## Mean nearest-neighbour distance and surface energy for a set of films with (11-20) faces that contain oxygen

For 8 films with (11-20) faces that contain oxygen, the mean nearest-neighbour distance and surface energy given here were calculated with MACE-MPA-0, using MACE.

```json
[
  {"crystal": "WO3(11-20)", "crystal structure": "P6/mmm", "film": "12.3 Å", "mean nearest-neighbour distance (Å)": 1.853, "surface energy (J/m²)": 1.186},
  {"crystal": "MgGeO3(11-20)", "crystal structure": "R-3", "film": "9.8 Å", "mean nearest-neighbour distance (Å)": 1.899, "surface energy (J/m²)": 1.298},
  {"crystal": "BaRu2O6(11-20)", "crystal structure": "P-31m", "film": "5.3 Å", "mean nearest-neighbour distance (Å)": 1.926, "surface energy (J/m²)": 0.489},
  {"crystal": "Li2NbSbO6(11-20)", "crystal structure": "R-3", "film": "10.4 Å", "mean nearest-neighbour distance (Å)": 1.947, "surface energy (J/m²)": 0.997},
  {"crystal": "InGaZnO4(11-20)", "crystal structure": "R3m", "film": "5.0 Å", "mean nearest-neighbour distance (Å)": 1.959, "surface energy (J/m²)": 1.088},
  {"crystal": "Mg2ZnCdO4(11-20)", "crystal structure": "P3m1", "film": "6.7 Å", "mean nearest-neighbour distance (Å)": 1.967, "surface energy (J/m²)": 0.956},
  {"crystal": "AlInCdO4(11-20)", "crystal structure": "R3m", "film": "6.6 Å", "mean nearest-neighbour distance (Å)": 1.976, "surface energy (J/m²)": 0.780},
  {"crystal": "MgZnCdO3(11-20)", "crystal structure": "P3m1", "film": "9.3 Å", "mean nearest-neighbour distance (Å)": 2.070, "surface energy (J/m²)": 1.258}
]
```

MgZnCdO3(11-20) shows the largest mean nearest-neighbour distance in the table (2.070 Å), while the smallest belongs to WO3(11-20) (1.853 Å). For the crystals listed, the surface energy and the mean nearest-neighbour distance appear to be unrelated in any clear way.